The table below covers 17 crystals of space group R3m that contain sulfur. For each one it gives the density of states near the Fermi level and formation energy as I computed them with PBEsol in VASP 6.6.1.

```json
[
  {"crystal": "LiVSO", "DOS within 0.2 eV of the Fermi level (states/eV per atom)": 0.316, "formation energy (eV/atom)": -1.6424},
  {"crystal": "KMoSO", "DOS within 0.2 eV of the Fermi level (states/eV per atom)": 0.444, "formation energy (eV/atom)": -1.0930},
  {"crystal": "YNbCS", "DOS within 0.2 eV of the Fermi level (states/eV per atom)": 0.273, "formation energy (eV/atom)": -1.0795},
  {"crystal": "LiNiSO", "DOS within 0.2 eV of the Fermi level (states/eV per atom)": 0.588, "formation energy (eV/atom)": -1.0015},
  {"crystal": "SrPbS3", "DOS within 0.2 eV of the Fermi level (states/eV per atom)": 0.265, "formation energy (eV/atom)": -0.7971},
  {"crystal": "Be2SeSO2", "DOS within 0.2 eV of the Fermi level (states/eV per atom)": 0.159, "formation energy (eV/atom)": -0.6779},
  {"crystal": "VAgS2", "DOS within 0.2 eV of the Fermi level (states/eV per atom)": 0.489, "formation energy (eV/atom)": -0.5859},
  {"crystal": "ZnPbSeS", "DOS within 0.2 eV of the Fermi level (states/eV per atom)": 0.036, "formation energy (eV/atom)": -0.4624},
  {"crystal": "AlAuS2", "DOS within 0.2 eV of the Fermi level (states/eV per atom)": 0.147, "formation energy (eV/atom)": -0.4537},
  {"crystal": "AlCdAuS4", "DOS within 0.2 eV of the Fermi level (states/eV per atom)": 0.443, "formation energy (eV/atom)": -0.3737},
  {"crystal": "AlAgTeS", "DOS within 0.2 eV of the Fermi level (states/eV per atom)": 0.224, "formation energy (eV/atom)": -0.3667},
  {"crystal": "NbGaCS", "DOS within 0.2 eV of the Fermi level (states/eV per atom)": 0.193, "formation energy (eV/atom)": -0.3323},
  {"crystal": "CdCuS2", "DOS within 0.2 eV of the Fermi level (states/eV per atom)": 0.530, "formation energy (eV/atom)": -0.3290},
  {"crystal": "Mn5SeS4", "DOS within 0.2 eV of the Fermi level (states/eV per atom)": 0.623, "formation energy (eV/atom)": -0.3191},
  {"crystal": "PtPbTeS", "DOS within 0.2 eV of the Fermi level (states/eV per atom)": 0.401, "formation energy (eV/atom)": -0.2454},
  {"crystal": "Hg5Te4S", "DOS within 0.2 eV of the Fermi level (states/eV per atom)": 0.059, "formation energy (eV/atom)": -0.1274},
  {"crystal": "CuGeTeS", "DOS within 0.2 eV of the Fermi level (states/eV per atom)": 0.400, "formation energy (eV/atom)": -0.0947}
]
```

The density of states near the Fermi level ranges from 0.036 states/eV per atom for ZnPbSeS up to 0.623 states/eV per atom for Mn5SeS4. For these entries the formation energy and the density of states near the Fermi level look unrelated, at least without a clear trend one way or the other.